Crystals of space group R-3c that contain oxygen, band gap and lattice parameter c

The table holds 11 crystals of space group R-3c that contain oxygen with their band gap and lattice parameter c, all calculated with PBE+D3 using CP2K.

| crystal | band gap (eV) | c (Å) |
|---|---|---|
| AgNO3 | 1.681 | 16.945 |
| NaNO3 | 3.004 | 16.670 |
| CdCO3 | 2.699 | 16.429 |
| MgCO3 | 4.941 | 15.228 |
| LiNO3 | 3.015 | 15.171 |
| ZnCO3 | 3.592 | 15.121 |
| In2O3 | 0.876 | 14.699 |
| LaGaO3 | 3.326 | 13.412 |
| LaAlO3 | 3.932 | 13.132 |
| Al2O3 | 6.022 | 13.051 |
| SO3 | 1.559 | 11.454 |

I get the smallest band gap for In2O3 (0.876 eV) and the largest band gap for Al2O3 (6.022 eV). There is no clear trend linking the lattice parameter c to the band gap across these rows. For LaAlO3 and Al2O3 the lattice parameter c is almost the same (13.132 Å, 13.051 Å). The band gap is not: 3.932 eV for LaAlO3, 6.022 eV for Al2O3.